## Point defects in crystals that contain manganese, computed maximum atomic spin moment and density of states near the Fermi level

6 point defects in crystals that contain manganese are listed below with their maximum atomic spin moment and density of states near the Fermi level. All values were calculated with WC in FLEUR. The structures used here were first relaxed with PBEsol.

| crystal | crystal structure | defect | max. spin moment of an atom (μB) | DOS within 0.4 eV of the Fermi level (states/eV per atom) |
|---|---|---|---|---|
| MnCo4Ni3 | P-4m2 | 25% Fe | 2.7 | 1.2 |
| MnNi2Sn | Heusler | 25% In | 3.4 | 0.7 |
| MnAlNi2 | Heusler | 25% Cr | 3.1 | 0.8 |
| MnRhAs | P-62m | 16.7% Cu | 3.3 | 0.6 |
| MnPtSb | P4_2/mmc | 25% Cu | 4.0 | 0.5 |
| MnFeCo3Ni3 | P-4m2 | 16.7% Cu | 2.8 | 1.1 |

A higher density of states near the Fermi level mostly goes with a smaller maximum atomic spin moment in this table. MnNi2Sn with 25% In has a higher density of states near the Fermi level than MnRhAs with 16.7% Cu (0.7 states/eV per atom against 0.6 states/eV per atom). Its maximum atomic spin moment is nevertheless larger: 3.4 μB against 3.3 μB. Range of the maximum atomic spin moment: from 2.7 μB for MnCo4Ni3 with 25% Fe to 4.0 μB for MnPtSb with 25% Cu.